The table gives maximum gap near the Fermi level and maximum atomic spin moment of 11 point defects in crystals that contain magnesium. These are calculated values, obtained with r2SCAN+D3(BJ) in the unnamed code. The input structures had already been relaxed using r2SCAN.

| crystal | crystal structure | defect | max. gap near the Fermi level (eV) | max. spin moment of an atom (μB) |
|---|---|---|---|---|
| NaMgAs | P4/nmm | As interstitial, cell of 49 atoms | 0.45 | 0.16 |
| MgZnO2 | P3m1 | Zn vacancy (site 1 of 3), cell of 47 atoms | 2.98 | 0.19 |
| Mg6Se5S | C2/m | Sb-doped, cell of 48 atoms | 1.19 | 0.35 |
| MgSc2GeO6 | P2_1/c | F-doped, cell of 40 atoms | 3.50 | 0.13 |
| Mg2Al3GaO8 | R-3m | Al vacancy, cell of 27 atoms | 4.05 | 0.49 |
| Mg2ZnSe2S | I-4m2 | 20% As | 1.21 | 0.33 |
| Mg2Zn3O5 | R-3m | Ag-doped, cell of 40 atoms | 1.19 | 0.37 |
| K2MgZnF6 | Fm-3m | 14.3% Tl | 3.26 | 0.20 |
| Ba3MgTaNbO9 | P3m1 | Ba vacancy (site 3 of 3), cell of 29 atoms | 2.97 | 0.39 |
| MgZn2Cd2S5 | R3m | P-doped, cell of 40 atoms | 1.61 | 0.30 |
| MgSe | zinc blende | Mo-doped, cell of 54 atoms | 1.07 | 2.91 |

The maximum atomic spin moment of Mo-doped MgSe is the largest in the set (2.91 μB). The maximum atomic spin moment of F-doped MgSc2GeO6 is the smallest (0.13 μB). There is no clear trend between the maximum atomic spin moment and the maximum gap near the Fermi level here. Grouped by whether they contain selenium: mean maximum atomic spin moment is 1.20 μB for the 3 that do and 0.28 μB for those that do not.